The following table gives 9 crystals that contain oxygen together with their density, volume per atom and minimum direct gap, as obtained from LAK calculations run in VASP 6.6.1. Unlike the other columns, the mean atomic mass needs no calculation of this kind, since it is fixed by the formula.

```
crystal                structure  density (g/cm³)  volume per atom (Å³)  mean atomic mass (u)  minimum direct gap (eV)
Si3GeO8                       P2              4.9                   8.1                  23.7                      5.2
Ba2YTaO6                   Fm-3m              6.9                  15.5                  64.1                      4.1
BaO2                        Pnma              5.4                  17.2                  56.4                      4.1
LaYH6O6                      P-6              4.1                   9.6                  23.6                      4.1
Mg3Ti2ZnSi2O12                P1              3.6                  11.2                  24.1                      4.0
KHf2BiO6                   I-42m              8.5                  13.7                  70.1                      2.9
HfGeO3          cubic perovskite              7.2                  13.8                  59.8                      2.3
LaZrNO2                     Pmma              6.2                  14.8                  55.2                      1.8
BaPbO3                    I4/mcm              8.0                  16.3                  78.5                      0.2
```

Of all the crystals in the table, KHf2BiO6 has the highest density, at 8.5 g/cm³, and Mg3Ti2ZnSi2O12 the lowest density, at 3.6 g/cm³. Crystals with a higher density tend to have a higher mean atomic mass as well, although the trend is not strict. Si3GeO8 and Mg3Ti2ZnSi2O12 are an example that does not fit. Although the density of Si3GeO8 is higher (4.9 g/cm³, versus 3.6 g/cm³ for Mg3Ti2ZnSi2O12), its mean atomic mass is lower (23.7 u, versus 24.1 u). At first sight it may seem odd that Mg3Ti2ZnSi2O12 is less dense than Si3GeO8 even though its atoms are heavier. The explanation is that they take up more room, 11.2 Å³ per atom against 8.1 Å³, and density is the mean atomic mass divided by the volume per atom.

Calculations of this kind do not tell us whether all of these crystals can actually be made, and some of them exist only on paper.